**Maximum zone-centre phonon frequency without LO shift, minimum optical phonon frequency and shear modulus computed for a set of crystals that contain thallium**

Below are the calculated maximum zone-centre phonon frequency without LO shift, minimum optical phonon frequency and shear modulus of 8 crystals that contain thallium. The calculations used r2SCAN as implemented in the unnamed code.

\begin{tabular}{lrrr}
\hline
crystal & max. phonon at Γ, no LO shift (cm⁻¹) & min. optical phonon at Γ (cm⁻¹) & shear modulus (GPa) \\
\hline
Tl2CuAuO2 (C2/m) & 622.27 & 44 & 5.04 \\
Tl2ICl (P4/mmm) & 70.34 & -32 & 6.29 \\
Y3ZnTlP4 (P-43m) & 307.49 & 52 & 8.95 \\
TlAgTe (Pnma) & 127.41 & 22 & 11.58 \\
LiIn2TlC2 (P-6m2) & 1409.82 & 22 & 14.10 \\
Sc3Tl (Cu3Au type) & 228.64 & 117 & 27.11 \\
AlTlAsP (Pmm2) & 400.32 & 64 & 34.33 \\
YTlO3 (R32) & 557.18 & 103 & 43.24 \\
\hline
\end{tabular}

Among these crystals, YTlO3 has the highest shear modulus, 43.24 GPa, and Tl2CuAuO2 has the lowest, 5.04 GPa. In most pairs of crystals, the one with the higher shear modulus also has the higher minimum optical phonon frequency. The comparison of LiIn2TlC2 with Y3ZnTlP4 runs against the tendency: the shear modulus of LiIn2TlC2 is higher (14.10 GPa against 8.95 GPa), whereas its minimum optical phonon frequency is lower (22 cm⁻¹ against 52 cm⁻¹).

Some frequencies in this phonon table are listed as negative. These are imaginary frequencies, and they indicate that the structure is not stable in the form given here.